In what follows, 9 arsenic-doped crystals that contain sulfur are compared by their density of states near the Fermi level and change in volume per atom, all calculated with PBE+D3(BJ) in the unnamed code.

```
crystal     crystal structure                      defect  DOS within 0.4 eV of the Fermi level (states/eV per atom)  change in volume (%)
TaW2MoS8                 Pmm2  As-doped, cell of 24 atoms                                                      0.286                   0.6
Sn2TeSeS2                P3m1  As-doped, cell of 36 atoms                                                      0.265                  -0.1
NbMoS4                     Cm  As-doped, cell of 36 atoms                                                      0.473                  -0.1
Pt4TeSe6S                P3m1  As-doped, cell of 48 atoms                                                      0.275                  -0.2
Pt2TeSe2S                  Pm  As-doped, cell of 24 atoms                                                      0.285                  -0.2
Hf2Te2SeS                  Cm  As-doped, cell of 36 atoms                                                      0.202                  -0.3
NbSn2Se2S4               P3m1  As-doped, cell of 36 atoms                                                      0.297                  -0.3
TaW3Te2S6                P3m1  As-doped, cell of 36 atoms                                                      0.244                  -1.1
Ti2Se3S                  P3m1  As-doped, cell of 24 atoms                                                      0.350                  -1.1
```

At the top of the range in density of states near the Fermi level stands As-doped NbMoS4 with 0.473 states/eV per atom, while As-doped Hf2Te2SeS, with 0.202 states/eV per atom, sits at the bottom. Within this set, knowing the density of states near the Fermi level gives no clear indication of the change in volume per atom. The 5 crystals that contain tellurium have a mean density of states near the Fermi level of 0.254 states/eV per atom, the others one of 0.351 states/eV per atom.